The table below gives density, elastic constant C13 and Young's modulus for 10 crystals of space group R3 that contain silicon, calculated with PBE using VASP 6.6.1. Densities from PBE are usually slightly too low, because the volumes it gives are slightly larger than measured.

```
crystal    density (g/cm³)  C13 (GPa)  Young's modulus (GPa)
Si5GeSnC5            4.210       38.6                 298.93
Zr3Si3N8             4.635       95.5                 150.34
Mg2SiSnO6            4.702       66.8                 227.37
Ag6MoSiO8            5.902       47.7                  30.40
Fe3RuSi4             6.798      126.2                 315.69
Co3PdSi4             7.005      141.0                 218.74
Hf3Si3N8             7.328       99.8                 155.64
Ru4Si3Ge             8.552      112.8                 246.06
Co3IrSi4             8.589      156.3                 253.65
Ru4SiGe3             9.435      101.5                 221.53
```

Ru4SiGe3 has the highest density in the table, at 9.435 g/cm³. The lowest density belongs to Si5GeSnC5, at 4.210 g/cm³. As a rule, the density is higher where the elastic constant C13 is higher. This is a tendency, not a strict law. Co3PdSi4 and Ru4SiGe3 go against this tendency. Co3PdSi4 has the higher elastic constant C13 of the two (141.0 GPa against 101.5 GPa), yet its density (7.005 g/cm³) is lower than that of Ru4SiGe3 (9.435 g/cm³). Of the crystals in the table, 3 contain ruthenium. Their density averages 8.262 g/cm³, while the other crystals average 6.053 g/cm³. A nearly equal elastic constant C13 does not mean a similar density. Hf3Si3N8 has 99.8 GPa and 7.328 g/cm³, Ru4SiGe3 has 101.5 GPa and 9.435 g/cm³.